The table lists the density and volume per atom of 18 crystals of three elements, calculated with PET-OMat-S+D3(BJ) in UPET. The mean atomic mass is not a calculated result but follows from the formula.

```
crystal   structure  mean atomic mass (u)  density (g/cm³)  volume per atom (Å³)
Al2Ga3P5      I-4m2                  41.8              3.4                 20.20
B2AsN          Amm2                  27.6              3.5                 13.03
Al3NO3         R-3m                  20.4              3.7                  9.16
Al2GaAs3       Imm2                  58.1              4.2                 22.83
Ga4SeS3       P-3m1                  56.8              4.2                 22.24
MgSnO2         P4mm                  43.8              4.4                 16.64
YAl7N8         Cmmm                  24.4              4.5                  9.05
Sn2SeS3          Pm                  68.8              4.8                 23.62
Ba2SO          R-3m                  80.7              5.0                 26.54
CdPSe3          R-3                  76.1              5.2                 24.35
BaIF         P4/nmm                  94.4              5.4                 28.93
Cd2TeSe       I-42d                 107.8              5.7                 31.58
ZnSn5O6        Pmm2                  62.9              6.1                 17.18
CdHgS2       P6_3mc                  94.3              6.1                 25.58
ZnCd3O4       P-43m                  58.3              6.3                 15.40
CuAgSe         Cmcm                  83.5              7.5                 18.59
Hg2SeS       Pmc2_1                 128.1              7.7                 27.72
IrSbS        Pca2_1                 115.3             10.4                 18.34
```

As a tendency, the volume per atom grows with the mean atomic mass across these crystals. Against this tendency, IrSbS combines a higher mean atomic mass than CdPSe3 (115.3 u against 76.1 u) with a volume per atom that is smaller (18.34 Å³ against 24.35 Å³).